Using UPET at the PET-OMAD-S level, we obtain the formation energy and volume per atom for 12 crystals that contain zinc. The table below summarizes them.

| crystal | structure | formation energy (eV/atom) | volume per atom (Å³) |
|---|---|---|---|
| MgZn2Te3 | P3m1 | -0.531 | 29.68 |
| ZnHg3Te2S2 | Cm | -0.230 | 27.93 |
| Mg2Zn3CdSe5S | P3m1 | -0.826 | 23.95 |
| ZnWSe4 | Cc | -0.212 | 22.26 |
| Na4Mg3ZnAs4 | I-42m | -0.570 | 22.05 |
| Mg3Zn4HgS8 | R3m | -0.949 | 21.13 |
| Zn2SeS | P-4m2 | -0.743 | 20.74 |
| Zn3Cu3P4 | P-43m | 0.042 | 16.15 |
| ZnAg3 | P6_3/mmc | -0.045 | 15.88 |
| Hf2Zn3Rh3 | P4mm | -0.552 | 15.31 |
| Zn2CuAu | Heusler | -0.164 | 13.91 |
| TiZnN2 | P3m1 | -0.958 | 10.45 |

The volume per atom spans a range from 10.45 Å³ for TiZnN2 to 29.68 Å³ for MgZn2Te3. In this table the volume per atom and the formation energy show no clear relation. For the 4 crystals that contain magnesium, the volume per atom averages 24.20 Å³. The remaining crystals average 17.83 Å³.